# Elastic constant C44 and formation energy across crystals that contain bromine

The table lists elastic constant C44 and formation energy for 14 crystals that contain bromine. All values were calculated with PET-OMat-S in UPET 0.3.1.

\begin{tabular}{lrr}
\hline
crystal & C44 (GPa) & formation energy (eV/atom) \\
\hline
Au4BrN (P-43m) & 7 & 0.49 \\
AlCuBrN (R3m) & 7 & 0.03 \\
GaIn3Br3 (Pm-3m) & 12 & -0.55 \\
BaNa2BrN (P4/mmm) & 18 & -0.70 \\
Cs4PBr (R-3m) & 4 & -0.74 \\
NaHgBr2 (R-3m) & 8 & -0.90 \\
ScV2BrN2 (P-6m2) & 63 & -0.96 \\
Rb4CuPBr3 (P-6m2) & 4 & -1.19 \\
ScAlBr6 (R-3) & 26 & -1.44 \\
Li6VBr8 (Fm-3m) & 16 & -1.52 \\
Ba2PBr (R-3m) & 14 & -1.64 \\
Li5BrCl4 (I4/mmm) & 24 & -1.89 \\
CsLiBrCl (P4/nmm) & 5 & -1.91 \\
Rb3BrCl2 (P-6m2) & 7 & -1.98 \\
\hline
\end{tabular}

Knowing the elastic constant C44 of a crystal here says little about its formation energy.